This table covers 11 crystals of two elements. The columns give density, mean nearest-neighbour distance, Fermi velocity and density of states near the Fermi level, calculated with WC in Quantum ESPRESSO.

| crystal | density (g/cm³) | mean nearest-neighbour distance (Å) | mean Fermi velocity (×10⁵ m/s) | DOS within 0.2 eV of the Fermi level (states/eV per atom) |
|---|---|---|---|---|
| LiSc (P4/mmm) | 2.00 | 2.961 | 2.84 | 1.16 |
| AlRu (CsCl type) | 8.03 | 2.581 | 5.62 | 0.78 |
| AlNi3 (Cu3Au type) | 7.72 | 2.490 | 2.41 | 0.88 |
| VSe (rock salt) | 6.08 | 2.609 | 2.02 | 1.46 |
| Al2Co (antifluorite) | 4.26 | 2.428 | 5.68 | 0.63 |
| LaZn (CsCl type) | 6.75 | 3.196 | 4.30 | 1.01 |
| SnAs (rock salt) | 6.91 | 2.855 | 15.10 | 0.31 |
| TiAl3 (Cmmm) | 3.36 | 2.729 | 4.51 | 0.54 |
| Al2Pt (antifluorite) | 8.05 | 2.556 | 9.97 | 0.39 |
| AlSb (rock salt) | 5.34 | 2.850 | 8.92 | 0.57 |
| CoMo2 (fluorite) | 9.10 | 2.459 | 3.35 | 1.30 |

VSe has the highest density of states near the Fermi level in the table, 1.46 states/eV per atom. The lowest density of states near the Fermi level belongs to SnAs, with 0.31 states/eV per atom. Sorted by density of states near the Fermi level, the crystals show a mostly falling Fermi velocity. A crystal with a higher density of states near the Fermi level usually has a lower Fermi velocity. Compare Al2Co and TiAl3. For Al2Co, the density of states near the Fermi level is 0.63 states/eV per atom, for TiAl3 it is 0.54 states/eV per atom. So the density of states near the Fermi level of Al2Co is higher. But the Fermi velocity of Al2Co, 5.68 ×10⁵ m/s, is higher than that of TiAl3, 4.51 ×10⁵ m/s. CoMo2 and AlNi3 likewise do not follow the tendency. For CoMo2, the density of states near the Fermi level is 1.30 states/eV per atom. For AlNi3, it is 0.88 states/eV per atom. The Fermi velocity is 3.35 ×10⁵ m/s for CoMo2 and 2.41 ×10⁵ m/s for AlNi3. So CoMo2 has the higher density of states near the Fermi level, but its Fermi velocity is higher. Split the table by whether the crystals contain aluminium. The 6 that do have a mean density of states near the Fermi level of 0.63 states/eV per atom. The others have a mean of 1.05 states/eV per atom.